Band gap, surface energy and mean nearest-neighbour distance of films that contain oxygen

The band gap, surface energy and mean nearest-neighbour distance given here for 7 films that contain oxygen are calculated values (LDA, SIESTA).

| crystal | crystal structure | film | band gap (eV) | surface energy (J/m²) | mean nearest-neighbour distance (Å) |
|---|---|---|---|---|---|
| CuO(101) | P4_2/mmc | 7.6 Å | 0.000 | 1.15 | 1.84 |
| WO2(100) | rutile | 7.4 Å | 0.000 | 2.35 | 1.93 |
| In2O3(0001) | R-3c | 12.1 Å | 1.335 | 1.47 | 2.08 |
| SnO2(100) | I4_1/amd | 4.0 Å | 1.593 | 1.07 | 2.01 |
| Ga2O3(100) | C2/m | 11.9 Å | 2.267 | 0.86 | 1.86 |
| GeO2(0001) | P3_121 | 9.4 Å | 2.719 | 1.26 | 1.75 |
| ZrHfO4(010) | Pc | 15.1 Å | 3.494 | 2.25 | 2.05 |

In this set of crystals, the band gap does not follow the surface energy in any clear way.